### Crystals of two elements: minimum direct gap, minimum optical phonon frequency and birefringence

This table gives calculated minimum direct gap, minimum optical phonon frequency and birefringence for 8 crystals of two elements. All values come from PBEsol calculations that we run in VASP.

| crystal | structure | minimum direct gap (eV) | min. optical phonon at Γ (cm⁻¹) | birefringence, extraordinary less ordinary index |
|---|---|---|---|---|
| InF3 | ReO3 type | 4.273 | 102 | 0.000 |
| GeO2 | P6_322 | 3.396 | -95 | 0.008 |
| LuCl3 | P6_3/m | 3.752 | 42 | 0.138 |
| CO2 | P6_322 | 5.794 | -289 | 0.062 |
| ScF3 | ReO3 type | 6.735 | 125 | 0.000 |
| Rb3Sb | Fm-3m | 0.722 | 44 | 0.000 |
| Sc2O3 | P-3m1 | 3.873 | 187 | -0.108 |
| Al2S3 | R3 | 2.012 | 79 | 0.045 |

Crystals with a higher minimum optical phonon frequency tend to have a lower birefringence. LuCl3 does not follow this trend. Its minimum optical phonon frequency is higher than that of GeO2 (42 cm⁻¹ against -95 cm⁻¹), but its birefringence is higher (0.138 against 0.008).

A minus sign in front of a phonon frequency in this table marks an imaginary frequency, and this means the structure is not stable in this form.